Calculations with MACE-MPA-0+D3(BJ) in MACE 0.3.16 gave the maximum zone-centre phonon frequency without LO shift, Poisson's ratio and shear modulus shown here. The set covers 16 crystals that contain molybdenum. The column of mean atomic mass needs no calculation. The formula fixes it.

| crystal | mean atomic mass (u) | max. phonon at Γ, no LO shift (cm⁻¹) | Poisson's ratio | shear modulus (GPa) |
|---|---|---|---|---|
| Mo3Te2Se3S (Cm) | 90 | 370 | 0.3050 | 22.59 |
| Mo4Te6SeS (Pm) | 105 | 358 | 0.2759 | 23.32 |
| MoTeSe (P6_3mc) | 101 | 305 | 0.2704 | 26.68 |
| MoTeSe (R3m) | 101 | 298 | 0.2833 | 26.90 |
| WMoTe4 (P-6m2) | 132 | 261 | 0.2517 | 28.24 |
| W2Mo2TeSe7 (Pm) | 103 | 312 | 0.2590 | 31.55 |
| W3MoTe3Se5 (Pm) | 119 | 311 | 0.2762 | 33.52 |
| Mo2TeS3 (Imm2) | 69 | 465 | 0.2542 | 37.35 |
| Mo3Te2S4 (Cm) | 75 | 419 | 0.2531 | 38.31 |
| W2Mo2SeS7 (Pm) | 72 | 461 | 0.2366 | 42.06 |
| Mo4SeS7 (P3m1) | 57 | 485 | 0.2754 | 42.11 |
| WMo3S8 (Pmm2) | 61 | 484 | 0.2571 | 42.74 |
| WMo3S8 (Imm2) | 61 | 485 | 0.2571 | 42.74 |
| Mo4SeS7 (Cm) | 57 | 484 | 0.2734 | 43.75 |
| W2MoSeS5 (Cm) | 78 | 453 | 0.2241 | 47.38 |
| W2MoSi6 (C222) | 70 | 453 | 0.2412 | 201.92 |

The shear modulus spans from 22.59 GPa for Mo3Te2Se3S to 201.92 GPa for W2MoSi6. In most cases, where the maximum zone-centre phonon frequency without LO shift is higher, the shear modulus is higher. Compare Mo4SeS7 (P3m1) and W2MoSi6. Mo4SeS7 (P3m1) has the higher maximum zone-centre phonon frequency without LO shift, 485 cm⁻¹ against 453 cm⁻¹. Its shear modulus, 42.11 GPa, is still lower than the 201.92 GPa of W2MoSi6.